Survey of band gap and birefringence across crystals that contain oxygen

The following 13 crystals that contain oxygen were calculated with SOGGA. The program was VASP 6.6.1. The table shows their band gap and birefringence.

```
crystal            structure  band gap (eV)  birefringence, extraordinary less ordinary index
LaLuO3                 P-6m2          1.740                                            0.2805
HfO2                  rutile          3.897                                            0.1330
ZrHfSiGeO8             I-4m2          4.887                                            0.0836
GeO2                  rutile          1.647                                            0.0679
HfSiO4                I4_1md          3.255                                            0.0670
SiO2                  rutile          5.339                                            0.0472
RbTaO3      cubic perovskite          1.997                                            0.0000
YAl3O6                    R3          4.938                                           -0.0415
YAlO3                   R-3c          5.011                                           -0.0483
Y3AlO6                    R3          4.526                                           -0.0568
BaTiO3                  P4mm          1.820                                           -0.1142
BaTiO3                   R-3          3.541                                           -0.1432
SrTiO3                   R-3          3.706                                           -0.2111
```

At the top of the range lies LaLuO3, with a birefringence of 0.2805. At the bottom lies SrTiO3, with -0.2111. Here the birefringence does not follow the band gap in any clear way. We may divide the table into two groups. The 3 crystals that contain titanium have a mean birefringence of -0.1562. The others have one of 0.0533.